The table below lists linear thermal expansion coefficient at 300 K and transverse speed of sound for 10 crystals of space group I4_1/amd that contain oxygen, all calculated with PBEsol in Quantum ESPRESSO 7.5.

| crystal | linear thermal expansion at 300 K (×10⁻⁶/K) | transverse speed of sound (km/s) |
|---|---|---|
| YTaO4 | 3.23 | 2.59 |
| ZrCO4 | 4.54 | 4.74 |
| GeO2 | 4.50 | 4.04 |
| YAsO4 | 3.90 | 3.42 |
| ScPO4 | 5.43 | 4.77 |
| HfSiO4 | 2.81 | 3.96 |
| ScAsO4 | 4.68 | 4.05 |
| YPO4 | 4.58 | 3.85 |
| CaWO4 | 7.72 | 2.26 |
| ZrTiO4 | 2.99 | 3.42 |

For the transverse speed of sound, the extremes are ScPO4 (4.77 km/s) and CaWO4 (2.26 km/s). Knowing the transverse speed of sound of a crystal here tells you little about its linear thermal expansion coefficient at 300 K.